The table below gives the maximum zone-centre phonon frequency without LO shift and bulk modulus of 14 crystals that contain nitrogen. All values were calculated with PBE in VASP.

| crystal | structure | max. phonon at Γ, no LO shift (cm⁻¹) | bulk modulus (GPa) |
|---|---|---|---|
| TaNbN2 | Imm2 | 578 | 325 |
| TaRuN | P4/nmm | 551 | 293 |
| HfMoN2 | P-3m1 | 544 | 288 |
| Zr3MoN4 | P-6m2 | 592 | 262 |
| TiCrN2 | P4/mmm | 531 | 261 |
| ZrHfN2 | P4/mmm | 501 | 260 |
| Sc2AlN3 | Immm | 611 | 208 |
| HfSiN2 | P4/mmm | 506 | 199 |
| Sc5GaN6 | C2/m | 635 | 197 |
| ScIn3N4 | Pm-3m | 471 | 167 |
| Y2ScInN4 | Cm | 570 | 160 |
| Al4PN3 | Pm | 699 | 147 |
| GeSnN2 | R-3m | 441 | 141 |
| CdSnN2 | P-4m2 | 543 | 117 |

For this set of crystals, the bulk modulus and the maximum zone-centre phonon frequency without LO shift appear to vary independently of each other. The maximum zone-centre phonon frequency without LO shift ranges from 441 cm⁻¹ for GeSnN2 to 699 cm⁻¹ for Al4PN3. HfSiN2 and Sc5GaN6 have nearly the same bulk modulus (199 GPa and 197 GPa) but clearly different maximum zone-centre phonon frequency without LO shift (506 cm⁻¹ and 635 cm⁻¹).